Work function and density of states near the Fermi level in a set of films with (0001) faces

This section reports calculated work function and density of states near the Fermi level for 11 films with (0001) faces. All values come from PBEsol calculations carried out in GPAW 26.7.0.

```
crystal         crystal structure                     film  work function (eV)  DOS within 0.2 eV of the Fermi level (states/eV per atom)
Rh(0001)                      hcp                    4.3 Å                5.28                                                      1.895
Ti(0001)                   P6/mmm                    6.5 Å                3.39                                                      1.283
W2Mo5(0001)                  R-3m                   12.7 Å                4.06                                                      0.795
Co2Cu5(0001)                    –  14 Å, Co at the surface                5.31                                                      0.745
Ti3Al2(0001)                    –  12 Å, Al at the surface                4.55                                                      0.727
Ni3S2(0001)                   R32                   14.0 Å                5.35                                                      0.712
TaSi2(0001)                P6_422                   13.1 Å                4.27                                                      0.639
ReW4(0001)                   R-3m                    9.1 Å                4.11                                                      0.608
GaIn2Ni2(0001)                  –  10 Å, Ga at the surface                4.61                                                      0.410
Ga13C2(0001)                 R-3m                   11.9 Å                3.79                                                      0.243
Zn(0001)                      hcp                   20.9 Å                4.28                                                      0.190
```

Within this set, knowing the work function of a crystal says little about its density of states near the Fermi level.